Runs with PET-OMat-S in UPET give the elastic constant C13, shear modulus and elastic constant C44 of 7 crystals of space group P3m1 shown below. The mean atomic mass is not a calculated result. It follows from the formula.

\begin{tabular}{lrrrr}
\hline
crystal & mean atomic mass (u) & C13 (GPa) & shear modulus (GPa) & C44 (GPa) \\
\hline
Ta2W4CN5 & 98.28 & 179 & 219.05 & 258 \\
Zn6TeSe5 & 76.23 & 29 & 24.92 & 21 \\
Zr2HfTaNb2N6 & 67.65 & 223 & 105.28 & 167 \\
HfNb2CN2 & 67.39 & 212 & 131.20 & 172 \\
Ga6SbP5 & 57.91 & 30 & 40.73 & 36 \\
AlGaIn2N4 & 47.80 & 83 & 72.90 & 62 \\
Al4In2AsP5 & 47.28 & 36 & 39.06 & 34 \\
\hline
\end{tabular}

Sorting by shear modulus gives exactly the same order as sorting by elastic constant C44. The shear modulus ranges from 24.92 GPa for Zn6TeSe5 to 219.05 GPa for Ta2W4CN5. Of the crystals listed, 4 contain nitrogen. Their mean shear modulus is 132.11 GPa, that of the others 34.90 GPa.